## Volume per atom and elastic constant C33 for crystals of space group P3m1

The table lists the volume per atom and elastic constant C33 of 13 crystals of space group P3m1, calculated with PBEsol in Quantum ESPRESSO. Unlike the other columns, the mean atomic mass needs no calculation and follows from the formula.

| crystal | volume per atom (Å³) | C33 (GPa) | mean atomic mass (u) |
|---|---|---|---|
| GaB2PN2 | 9.7 | 531 | 25 |
| MoSi3C4 | 10.9 | 513 | 29 |
| AlB2SbP2 | 16.6 | 256 | 39 |
| Ge3C | 17.0 | 228 | 57 |
| ZrNbSi | 18.8 | 220 | 71 |
| Al2GaP3 | 20.3 | 169 | 36 |
| GaInP2 | 22.7 | 160 | 62 |
| Al2GaSbP2 | 22.9 | 144 | 51 |
| MgZn2CdS4 | 21.3 | 125 | 49 |
| MgZnCd2S4 | 22.8 | 110 | 55 |
| MgCd2AsP | 21.0 | 105 | 71 |
| ZnBeCdTe3 | 28.0 | 100 | 95 |
| MgCd2TeS2 | 27.1 | 81 | 73 |

The elastic constant C33 is highest for GaB2PN2 and lowest for MgCd2TeS2, with values of 531 GPa and 81 GPa. The elastic constant C33 and the volume per atom tend to move in opposite directions: where the elastic constant C33 is higher, the volume per atom is usually smaller.

Al2GaSbP2 goes against this tendency. Its elastic constant C33 is higher than that of MgCd2AsP (144 GPa against 105 GPa), yet its volume per atom is larger (22.9 Å³ against 21.0 Å³). Among the 5 crystals that contain cadmium, the elastic constant C33 averages 104 GPa. The other crystals average 278 GPa.